We report lattice parameter b and lattice parameter a of 6 crystals of space group Pbca, all computed with LDA using VASP.

```
crystal,b (Å),a (Å)
CdSb,8.16,6.3878
PdS2,5.53,5.4672
MgSb,8.40,6.2158
HgSb,8.10,6.5806
ZnSb,7.59,6.1058
SnSe2,6.81,6.6078
```

Among these crystals, SnSe2 shows the largest lattice parameter a and PdS2 the smallest, with 6.6078 Å and 5.4672 Å. Lattice parameter b and lattice parameter a show no clear relation in this table.